## Formation energy, mean nearest-neighbour distance and density across crystals of three elements

The formation energy, mean nearest-neighbour distance and density in this table come from WC calculations in Quantum ESPRESSO and cover 10 crystals of three elements.

```json
[
  {"crystal": "YScN2 (P4/mmm)", "formation energy (eV/atom)": -1.9095, "mean nearest-neighbour distance (Å)": 2.339, "density (g/cm³)": 5.217},
  {"crystal": "MgZnSe2 (P4/mmm)", "formation energy (eV/atom)": -0.8246, "mean nearest-neighbour distance (Å)": 2.682, "density (g/cm³)": 5.321},
  {"crystal": "Cd2TeSe (P3m1)", "formation energy (eV/atom)": -0.4362, "mean nearest-neighbour distance (Å)": 2.685, "density (g/cm³)": 5.720},
  {"crystal": "ScAlAg2 (Heusler)", "formation energy (eV/atom)": -0.3859, "mean nearest-neighbour distance (Å)": 2.823, "density (g/cm³)": 6.896},
  {"crystal": "La3GaO (Pm-3m)", "formation energy (eV/atom)": -1.4322, "mean nearest-neighbour distance (Å)": 2.677, "density (g/cm³)": 6.906},
  {"crystal": "Y3TlC (Pm-3m)", "formation energy (eV/atom)": -0.5716, "mean nearest-neighbour distance (Å)": 2.635, "density (g/cm³)": 6.956},
  {"crystal": "NiBiO3 (R-3c)", "formation energy (eV/atom)": -1.0078, "mean nearest-neighbour distance (Å)": 2.017, "density (g/cm³)": 9.609},
  {"crystal": "In2Ni2Au (P3m1)", "formation energy (eV/atom)": -0.1638, "mean nearest-neighbour distance (Å)": 2.564, "density (g/cm³)": 10.870},
  {"crystal": "TaNbBi2 (Imm2)", "formation energy (eV/atom)": 0.3793, "mean nearest-neighbour distance (Å)": 2.855, "density (g/cm³)": 12.770},
  {"crystal": "AlInAu6 (P4/mmm)", "formation energy (eV/atom)": -0.1667, "mean nearest-neighbour distance (Å)": 2.855, "density (g/cm³)": 15.867}
]
```

The highest density in the table belongs to AlInAu6 (15.867 g/cm³), the lowest to YScN2 (5.217 g/cm³). I see a general tendency for a higher formation energy to go with a higher density. One case against the trend: for Cd2TeSe the formation energy is -0.4362 eV/atom and the density is 5.720 g/cm³, for NiBiO3 the formation energy is -1.0078 eV/atom and the density is 9.609 g/cm³. The higher formation energy here comes with the lower density. I would not tell In2Ni2Au and AlInAu6 apart by formation energy (-0.1638 eV/atom and -0.1667 eV/atom), but their density values, 10.870 g/cm³ and 15.867 g/cm³, differ clearly.